Crystals that contain germanium: density of states near the Fermi level and formation energy

Listed below are 8 crystals that contain germanium with their density of states near the Fermi level and formation energy, each worked out in CP2K with PBE+D3(BJ).

| crystal | DOS within 0.2 eV of the Fermi level (states/eV per atom) | formation energy (eV/atom) |
|---|---|---|
| GePb4C3 (Amm2) | 0.161 | 1.30 |
| GePb3C2 (P3m1) | 0.234 | 1.25 |
| GeSn4C3 (Amm2) | 0.070 | 0.86 |
| Ag2HgGe (F-43m) | 0.421 | 0.20 |
| Si4GeC3 (Amm2) | 0.097 | 0.17 |
| SrGeAs2 (P3m1) | 0.653 | −0.11 |
| Ba3Ge (P6_3/mcm) | 1.200 | −0.22 |
| CdAu2GeO4 (P-3m1) | 0.532 | −0.41 |

On the whole, crystals with a higher formation energy have a lower density of states near the Fermi level, though not every pair follows this. Not all crystals follow this pattern. The formation energy is higher for GePb4C3 (1.30 eV/atom) than for GeSn4C3 (0.86 eV/atom), whereas the density of states near the Fermi level of GePb4C3 (0.161 states/eV per atom) is higher than that of GeSn4C3 (0.070 states/eV per atom).

On average, the density of states near the Fermi level is 0.141 states/eV per atom for the 4 crystals that contain carbon and 0.702 states/eV per atom for the rest. Looking down the density of states near the Fermi level column, the largest value belongs to Ba3Ge (1.200 states/eV per atom) and the smallest to GeSn4C3 (0.070 states/eV per atom).